13 crystals that contain calcium were calculated with r2SCAN in GPAW 26.7.0. The table gives their formation energy, band gap and volume per atom. Mean atomic mass needs no calculation. The formula fixes it.

| crystal | mean atomic mass (u) | formation energy (eV/atom) | band gap (eV) | volume per atom (Å³) |
|---|---|---|---|---|
| CaGe2 (rutile) | 61.78 | 0.0626 | 0.00 | 32.77 |
| CaTl2Sn (P4/mmm) | 141.89 | -0.3158 | 0.00 | 27.55 |
| Ca3LaGe8 (P-4m2) | 70.02 | -0.5170 | 0.00 | 23.79 |
| CaPt (P2_13) | 117.58 | -0.7497 | 0.00 | 21.89 |
| CaMg2P2 (P-3m1) | 30.13 | -1.1481 | 1.79 | 21.59 |
| Ca3Ag3As2P (P-62m) | 69.41 | -0.8831 | 0.00 | 20.97 |
| CaPd2As2 (I4/mmm) | 80.55 | -0.7923 | 0.00 | 19.01 |
| CaCu4Pt (P-6m2) | 81.56 | -0.3218 | 0.00 | 15.52 |
| Ca2ZnO3 (P-6m2) | 32.26 | -2.4776 | 1.91 | 14.85 |
| CaGa2H2 (P-3m1) | 36.31 | -0.4164 | 0.00 | 14.37 |
| BaSr3Ca2Mo2O12 (P-4m2) | 43.21 | -2.8714 | 2.44 | 14.24 |
| CaTiPb2O6 (P4mm) | 59.83 | -2.1721 | 0.96 | 14.06 |
| Ca3ZnO4 (Pm-3m) | 31.20 | -2.6963 | 1.69 | 12.90 |

As a rule, the entries with larger volumes per atom also show higher formation energies. The trend breaks for CaMg2P2 and CaGa2H2. Although the volume per atom of CaMg2P2 is larger, at 21.59 Å³ against 14.37 Å³, its formation energy of -1.1481 eV/atom is lower than the -0.4164 eV/atom of CaGa2H2.

Another case is CaPt against CaCu4Pt. The volume per atom is 21.89 Å³ for CaPt and 15.52 Å³ for CaCu4Pt, so CaPt has the larger volume per atom. Its formation energy, however, is lower, at -0.7497 eV/atom compared with -0.3218 eV/atom for CaCu4Pt. For the remaining entries the mean volume per atom is 21.94 Å³, against 14.01 Å³ for the 4 that contain oxygen.